# Table of change in volume per atom, distance to the site's neighbours and substitution energy for nitrogen-doped crystals

We calculate the change in volume per atom, distance to the site's neighbours and substitution energy of 9 nitrogen-doped crystals with PBE, using the unnamed code, and collect the results in the table below.

\begin{tabular}{lrrrrr}
\hline
crystal & crystal structure & defect & change in volume (\%) & mean distance to neighbours (Å) & substitution energy (eV) \\
\hline
Sc3InB & Pm-3m & N-doped, cell of 35 atoms & -2.1 & 2.2739 & -3.74 \\
Mn3O4 & I4\_1/amd & N-doped, cell of 28 atoms & -1.9 & 1.9684 & 2.70 \\
CoPdO2 & R-3m & N-doped, cell of 28 atoms & -0.1 & 1.8769 & 2.33 \\
MgNi3C & Pm-3m & N-doped, cell of 35 atoms & 0.0 & 1.9121 & -0.20 \\
Lu2TaNbO8 & P2 & N-doped, cell of 24 atoms & 0.0 & 2.0025 & 5.20 \\
La6In2CO & P4/mmm & N-doped, cell of 40 atoms & 0.3 & 2.5629 & 2.80 \\
SrCa2Cu3O6 & Cmmm & N-doped, cell of 24 atoms & 0.6 & 1.8731 & 4.39 \\
Ga2O3 & C2/m & N-doped, cell of 30 atoms & 0.6 & 1.9222 & 4.28 \\
LiInO & P4/mmm & N-doped, cell of 24 atoms & 1.1 & 2.2126 & 4.35 \\
\hline
\end{tabular}

Of all entries, N-doped Lu2TaNbO8 shows the highest substitution energy (5.20 eV) and N-doped Sc3InB the lowest (-3.74 eV). Sort the table by change in volume per atom, and the substitution energy mostly increases along with it. Compare N-doped Ga2O3 and N-doped Lu2TaNbO8: the change in volume per atom is 0.6 % for N-doped Ga2O3 and 0.0 % for N-doped Lu2TaNbO8, while the substitution energy is 4.28 eV and 5.20 eV. So N-doped Ga2O3 has the larger change in volume per atom but a lower substitution energy. N-doped MgNi3C and N-doped Mn3O4 also break the trend: N-doped MgNi3C has the larger change in volume per atom (0.0 % against -1.9 %), yet its substitution energy is lower (-0.20 eV against 2.70 eV).

We treat the defects as neutral and take the pure elements as the source and sink for added or removed atoms.